# Table: change in volume per atom and distance to the site's neighbours for point defects in crystals that contain arsenic

The table below lists the change in volume per atom and distance to the site's neighbours of 10 point defects in crystals that contain arsenic, all calculated with GFN1-xTB in tblite 0.8.0.

| crystal | crystal structure | defect | change in volume (%) | mean distance to neighbours (Å) |
|---|---|---|---|---|
| Al3Ga3AsP5 | Cm | Pb-doped, cell of 24 atoms | 3.1 | 2.739 |
| Ga3AlAs4 | Amm2 | Si-doped, cell of 32 atoms | 0.9 | 2.366 |
| Al2In3As2P3 | R3m | 25% Te | -0.4 | 2.848 |
| Ga4As3P | Cm | 6.25% Si | 0.5 | 2.375 |
| AlInAsP | Pmm2 | Ga-doped, cell of 24 atoms | 0.2 | 2.462 |
| AlIn4As2P3 | R3m | 25% Zn | -1.5 | 2.528 |
| Al3Ga3As4P2 | P3m1 | In-doped, cell of 36 atoms | 0.3 | 2.633 |
| Al5AsP4 | I-4m2 | Sb-doped, cell of 30 atoms | 0.8 | 2.587 |
| AlGa2As3 | Cm | 25% Zn, −1.6% biaxial strain in the (10-10) plane | 0.2 | 2.526 |
| Ga3As2P | P3m1 | 5.56% Bi, +0.5% biaxial strain in the (0001) plane | 1.1 | 2.634 |

Do not look for a trend between the distance to the site's neighbours and the change in volume per atom here, because the table does not show one.